We use FLEUR to calculate, with LDA, the minimum direct gaps of 9 crystals that contain magnesium. The table collects the results. Before these calculations, we relax the crystal structures with PBEsol. The mean atomic mass does not come from the calculations. It follows from the formula.

| crystal | structure | mean atomic mass (u) | minimum direct gap (eV) |
|---|---|---|---|
| MgZn2CdO4 | P3m1 | 41.4 | 0.5 |
| Mg2C | antifluorite | 20.2 | 1.6 |
| MgAlInO4 | R3m | 32.9 | 2.8 |
| KMgH3 | cubic perovskite | 13.3 | 4.4 |
| Mg4As2Te | P-6m2 | 53.5 | 0.8 |
| MgZnSe2 | R-3m | 61.9 | 0.5 |
| MgCdSeS | R3m | 61.9 | 1.5 |
| Mg3ZnSe4 | C2/m | 56.8 | 1.0 |
| Mg2Si | antifluorite | 25.6 | 1.8 |

Crystals with a higher mean atomic mass mostly have a smaller minimum direct gap. Compare MgCdSeS and MgZn2CdO4. The mean atomic mass of MgCdSeS is higher, 61.9 u against 41.4 u, but its minimum direct gap is larger: 1.5 eV against 0.5 eV. The mean minimum direct gap comes to 0.7 eV for the 3 crystals that contain zinc, against 2.1 eV for the rest.